Work function and maximum atomic spin moment of films with (110) faces

Each row gives work function and maximum atomic spin moment for one of 14 films with (110) faces. The values come from PBEsol calculations in VASP.

```
crystal        crystal structure                     film  work function (eV)  max. spin moment of an atom (μB)
Ti2AlCo3(110)                  –  12 Å, Al at the surface               4.809                             0.331
Ni2Pt(110)                I4/mmm                    9.3 Å               5.320                             0.740
CoAg(110)                 P4/nmm                    7.7 Å               4.529                             1.761
Co(110)                      fcc                    8.6 Å               4.548                             1.821
CrCo2Si(110)             Heusler                    3.9 Å               4.694                             2.320
Fe(110)                      bcc                    3.9 Å               4.954                             2.516
FeCo3(110)                  Pmmm                    4.0 Å               5.030                             2.680
Fe3Ni2(110)                 C2/m                    3.7 Å               4.645                             2.762
Fe2Ni3Ru(110)             P4/mmm                    3.5 Å               4.823                             2.892
FeNi(110)                 P4/mmm                    8.7 Å               4.699                             2.914
Fe2CoNi(110)                   –   8 Å, Ni at the surface               4.796                             2.947
FeCoPt2(110)                Pmmm                    6.5 Å               5.253                             3.039
FeRh(110)              CsCl type                   10.5 Å               4.944                             3.184
FeCoO2(110)               P4/mmm                    8.5 Å               4.197                             3.681
```

In this table the maximum atomic spin moment and the work function show no clear relation. Ni2Pt(110) and FeCoO2(110) mark the two ends of the work function range. The value is 5.320 eV for Ni2Pt(110) and 4.197 eV for FeCoO2(110).